The values of volume per atom and density shown here for 9 crystals that contain selenium were obtained from calculations with PBEsol, run in GPAW.

```
crystal      structure  volume per atom (Å³)  density (g/cm³)
Sr2PtSeO6         C2/m                14.803             6.12
MnTeSe          P2_1/c                19.521             7.41
Pt4TeSe7            Cm                20.390             9.91
Cu2GeSe3          Imm2                21.296             5.67
ZnCuAgSiSe4        I-4                22.189             5.43
ZrTiSe4          I-4m2                23.474             5.36
CsLaHf2Se6       P-6m2                26.288             6.96
CaInAsSe           R3m                31.289             4.10
WMoSe6            P4mm                32.916             4.75
```

There is a general tendency for a larger volume per atom to go with a lower density. The tendency does not hold for Pt4TeSe7 and Sr2PtSeO6. Although the volume per atom of Pt4TeSe7 is larger (20.390 Å³ compared with 14.803 Å³), its density of 9.91 g/cm³ is higher than the 6.12 g/cm³ of Sr2PtSeO6. Pt4TeSe7 is denser than Sr2PtSeO6 even though each of its atoms occupies more volume. The reason is that the mean atomic mass of Pt4TeSe7 is 122 u, compared with 55 u for Sr2PtSeO6, and in the ratio that defines density this larger mass wins out. The largest volume per atom in the table belongs to WMoSe6 (32.916 Å³), the smallest to Sr2PtSeO6 (14.803 Å³).